Films with (101) faces: density of states near the Fermi level and mean nearest-neighbour distance

The density of states near the Fermi level and mean nearest-neighbour distance of 10 films with (101) faces are given in the table below. None of these values is measured: each was calculated with r2SCAN in the unnamed plane-wave code.

<table>
<tr><th>crystal</th><th>crystal structure</th><th>film</th><th>DOS within 0.2 eV of the Fermi level (states/eV per atom)</th><th>mean nearest-neighbour distance (Å)</th></tr>
<tr><td>TaSn2(101)</td><td>I4/mcm</td><td>10.8 Å</td><td>0.52</td><td>2.8146</td></tr>
<tr><td>WGe2(101)</td><td>I4/mmm</td><td>9.2 Å</td><td>0.39</td><td>2.6372</td></tr>
<tr><td>Ni4Mo(101)</td><td>I4/m</td><td>6.0 Å</td><td>1.24</td><td>2.4069</td></tr>
<tr><td>Zr2Ni(101)</td><td>I4/mcm</td><td>8.0 Å</td><td>1.15</td><td>2.5996</td></tr>
<tr><td>NiPdSn4(101)</td><td>P4/mmm</td><td>14.6 Å</td><td>0.42</td><td>2.6944</td></tr>
<tr><td>Ti2N(101)</td><td>rutile</td><td>7.7 Å</td><td>1.03</td><td>2.0259</td></tr>
<tr><td>In2Ag(101)</td><td>I4/mcm</td><td>6.7 Å</td><td>0.46</td><td>2.8399</td></tr>
<tr><td>CoCuSn4(101)</td><td>P4/mmm</td><td>7.2 Å</td><td>0.51</td><td>2.6564</td></tr>
<tr><td>V8Pt(101)</td><td>I4/mmm</td><td>8.6 Å</td><td>1.09</td><td>2.4559</td></tr>
<tr><td>Ta2Si(101)</td><td>–</td><td>10 Å, Si at the surface</td><td>0.74</td><td>2.5712</td></tr>
</table>

Broadly speaking, the mean nearest-neighbour distance falls as the density of states near the Fermi level rises, though there are some exceptions. One exception concerns TaSn2(101) and WGe2(101). The density of states near the Fermi level is higher for TaSn2(101) (0.52 states/eV per atom) than for WGe2(101) (0.39 states/eV per atom), while the mean nearest-neighbour distance of TaSn2(101), at 2.8146 Å, is larger than that of WGe2(101), at 2.6372 Å. Looking at the density of states near the Fermi level, the two ends of the range are Ni4Mo(101) at 1.24 states/eV per atom and WGe2(101) at 0.39 states/eV per atom.